Table of mean nearest-neighbour distance and net spin moment per atom for crystals of two elements

This table contains calculated values of the mean nearest-neighbour distance and net spin moment per atom for 9 crystals of two elements. The calculations were made with PBE in VASP 6.6.1.

```
crystal	mean nearest-neighbour distance (Å)	net moment per atom (μB)
GdY (R-3m)	3.5793	3.6
In2Co (I4/mmm)	2.7271	0.2
CoRh3 (Cu3Au type)	2.6706	0.8
VGe3 (Pm-3n)	2.6239	0.4
Ni3Pd5 (Cmm2)	2.6179	0.5
NbMn2 (P6_3/mmc)	2.5102	0.2
Co3Cu (I4/mmm)	2.5073	1.3
FeF2 (P4_2/mnm)	1.9966	0.0
Fe2N (Pbcn)	1.8737	1.0
```

A net spin moment per atom of 3.6 μB is calculated for GdY, the largest value in the table. The smallest, 0.0 μB, belongs to FeF2. For these crystals, the net spin moment per atom shows no clear dependence on the mean nearest-neighbour distance.